Calculations with LDA, carried out in Quantum ESPRESSO 7.5, provide the effective electron masses of the 15 crystals that contain tin listed in the table below. The calculations were performed on crystal structures that had first been relaxed with PBEsol. Whereas the other quantities were calculated, the mean atomic mass is fixed by the chemical formula.

```
crystal             mean atomic mass (u)  electron mass (mₑ)
Si4SnC5 (I-4m2)                    29.11                0.30
Si2GeSnO8 (P-1)                    31.29                0.33
Si2GeSnO8 (Pmmm)                   31.29                0.31
SnCO4 (C2)                         32.45                0.43
Al2GeSnO6 (R3)                     34.13                0.70
SnSiO4 (P2_1)                      35.13                0.59
MgSnO3 (R-3)                       38.20                0.29
Ge2SnO6 (C2)                       40.00                0.38
GeSnO4 (C2)                        42.56                0.49
AlInGeSnO6 (R3)                    42.91                0.98
HfSiGeSnO8 (C2)                    43.83                0.72
SnO2 (rutile)                      50.24                0.18
Ba2ZrSnO6 (P4/mmm)                 58.06                0.40
ZrSn3C4 (P-43m)                    61.92                0.39
Tl2Au2SnS4 (Ibam)                 116.63                0.38
```

Of the crystals in the table, AlInGeSnO6 has the largest effective electron mass (0.98 mₑ) and SnO2 the smallest (0.18 mₑ). There is no evident relation in this table between the mean atomic mass of a crystal and its effective electron mass. With values of 42.56 u and 42.91 u, GeSnO4 and AlInGeSnO6 are nearly alike in mean atomic mass, whereas their effective electron mass of 0.49 mₑ and 0.98 mₑ sets them clearly apart. Separating the 7 crystals that contain germanium from the remainder gives mean values of the effective electron mass of 0.56 mₑ and 0.37 mₑ, respectively. The present calculations say nothing about whether each crystal can be synthesised, and certain of them exist only on paper.